Below are the minimum direct gap, volume per atom and effective electron mass of 9 crystals that contain tin, all computed with MS2 using VASP 6.6.1.

| crystal | minimum direct gap (eV) | volume per atom (Å³) | electron mass (mₑ) |
|---|---|---|---|
| SnS2 (I-42d) | 2.427 | 28.947 | 0.4 |
| GeSnO4 (Cmmm) | 1.299 | 10.819 | 0.2 |
| Ge3SnO8 (Immm) | 1.438 | 10.202 | 0.2 |
| HfSnO4 (I4_1/a) | 3.505 | 11.142 | 0.4 |
| SnC (zinc blende) | 0.707 | 16.006 | 0.1 |
| CaGeSn2O6 (P4/mmm) | 2.716 | 12.940 | 0.3 |
| CaSn2PbO6 (P4/mmm) | 3.133 | 13.217 | 0.3 |
| Sn3As4 (P-43m) | 0.871 | 27.281 | 0.2 |
| SrCaSn2O6 (P4/mmm) | 2.891 | 13.245 | 0.2 |

Of all entries, HfSnO4 has the largest minimum direct gap (3.505 eV) and SnC the smallest minimum direct gap (0.707 eV). Crystals with a larger effective electron mass mostly have a larger minimum direct gap as well. SnS2 goes against this: its effective electron mass is larger than that of CaSn2PbO6 (0.4 mₑ against 0.3 mₑ), yet its minimum direct gap is smaller (2.427 eV against 3.133 eV). Of the crystals, 3 contain calcium. Their mean minimum direct gap is 2.913 eV, against 1.708 eV for the others.